For this report I calculated the densities of states near the Fermi level of 10 crystals of two elements, using r2SCAN in the unnamed code, and the results are gathered in the table below. Before these calculations, the structures were relaxed using a different method, PBEsol. The column for mean atomic mass follows from the formula alone and did not need any calculation.

```json
[
  {"crystal": "In4Ni (Ccce)", "DOS within 0.2 eV of the Fermi level (states/eV per atom)": 0.47, "mean atomic mass (u)": 104},
  {"crystal": "Na2F3 (R-3c)", "DOS within 0.2 eV of the Fermi level (states/eV per atom)": 1.82, "mean atomic mass (u)": 21},
  {"crystal": "Co4Pd3 (C2/m)", "DOS within 0.2 eV of the Fermi level (states/eV per atom)": 0.77, "mean atomic mass (u)": 79},
  {"crystal": "AlPt (CsCl type)", "DOS within 0.2 eV of the Fermi level (states/eV per atom)": 0.31, "mean atomic mass (u)": 111},
  {"crystal": "TiO (Pm-3m)", "DOS within 0.2 eV of the Fermi level (states/eV per atom)": 0.81, "mean atomic mass (u)": 32},
  {"crystal": "Nb2N (P-31m)", "DOS within 0.2 eV of the Fermi level (states/eV per atom)": 0.36, "mean atomic mass (u)": 67},
  {"crystal": "Ge2Sn (P3m1)", "DOS within 0.2 eV of the Fermi level (states/eV per atom)": 0.04, "mean atomic mass (u)": 88},
  {"crystal": "Co2N3 (P-3m1)", "DOS within 0.2 eV of the Fermi level (states/eV per atom)": 0.78, "mean atomic mass (u)": 32},
  {"crystal": "PdTe2 (CdI2 type)", "DOS within 0.2 eV of the Fermi level (states/eV per atom)": 0.47, "mean atomic mass (u)": 121},
  {"crystal": "V5S4 (I4/m)", "DOS within 0.2 eV of the Fermi level (states/eV per atom)": 0.56, "mean atomic mass (u)": 43}
]
```

Crystals whose mean atomic mass is higher mostly turn out to have a lower density of states near the Fermi level. PdTe2 and Ge2Sn are a case where the tendency fails, since PdTe2 has the higher mean atomic mass (121 u compared with 88 u) but a density of states near the Fermi level that is higher (0.47 states/eV per atom compared with 0.04 states/eV per atom).